### Computed density of states near the Fermi level, density and lattice parameter a for crystals of space group R3m that contain carbon

We calculated the density of states near the Fermi level, density and lattice parameter a of 10 crystals of space group R3m that contain carbon with LDA, running the calculations in the unnamed plane-wave code. The table gathers the results.

```
crystal      DOS within 0.2 eV of the Fermi level (states/eV per atom)  density (g/cm³)   a (Å)
SiC                                                              0.126            3.204  2.9465
SiGe2C                                                           0.141            4.850  3.5293
Ti2Si3Sn2C3                                                      0.473            5.039  3.1291
Si3Ge3Sn2C2                                                      0.199            5.052  3.7011
SiSn2C                                                           0.218            5.607  3.8363
Zr2Si3Sn2C3                                                      0.286            5.645  3.1713
Si3Sn2Pb2C3                                                      0.227            7.244  3.2048
SiPb2C                                                           0.324            8.236  3.5531
Ti2Sn2Pb3C3                                                      0.725            8.329  3.4590
Hf3Ge2Sn2C3                                                      0.300            8.574  3.4728
```

A crystal with a higher density of states near the Fermi level will, more often than not, also have a higher density. Ti2Si3Sn2C3 and Si3Sn2Pb2C3 run against this tendency. Ti2Si3Sn2C3 has the higher density of states near the Fermi level of the two (0.473 states/eV per atom and 0.227 states/eV per atom), while its density is lower (5.039 g/cm³ and 7.244 g/cm³). In SiGe2C 0.141 states/eV per atom, SiSn2C 0.218 states/eV per atom, SiPb2C 0.324 states/eV per atom, a single element is replaced by the next one down its group each time, and the density of states near the Fermi level goes up with each replacement.

Keep in mind that LDA tends to give volumes a little smaller than measured, which makes the densities slightly too high.